The minimum optical phonon frequency, density of states near the Fermi level and mean nearest-neighbour distance given here for 14 crystals that contain copper are calculated values (vdW-DF-C09, SIESTA).

```
crystal  structure  min. optical phonon at Γ (cm⁻¹)  DOS within 0.2 eV of the Fermi level (states/eV per atom)  mean nearest-neighbour distance (Å)
InCuAu2     P4/mmm                            63.48                                                      0.281                                 2.85
CuAg2       I4/mcm                            63.69                                                      0.304                                 2.56
Zn2CuO3       P3m1                            64.77                                                      0.496                                 1.95
CuO       wurtzite                            66.30                                                      1.092                                 1.90
In4CuAg       I422                            67.54                                                      0.390                                 2.83
In2Cu       I4/mcm                            74.26                                                      0.365                                 2.77
Al2CuAg      P-6m2                            78.41                                                      0.256                                 2.63
Al2CuPt      P-6m2                            84.37                                                      0.342                                 2.59
Cu2Ir    CdI2 type                            89.78                                                      0.687                                 2.54
Cu2Rh    CdI2 type                            96.48                                                      0.844                                 2.54
Sc3CuO       Pm-3m                           117.08                                                      0.994                                 2.32
Hf2Cu       I4/mmm                           127.80                                                      0.518                                 2.80
InCu2Ag      F-43m                           136.46                                                      0.260                                 2.70
Al2Cu       I4/mcm                           140.00                                                      0.342                                 2.53
```

With 140.00 cm⁻¹, the minimum optical phonon frequency of Al2Cu is the highest in the set. With 63.48 cm⁻¹, that of InCuAu2 is the lowest. Within this table, the density of states near the Fermi level cannot be inferred from the minimum optical phonon frequency. The two show no clear trend. Although the minimum optical phonon frequency of CuO (66.30 cm⁻¹) is close to that of In4CuAg (67.54 cm⁻¹), their density of states near the Fermi level differs markedly: 1.092 states/eV per atom against 0.390 states/eV per atom.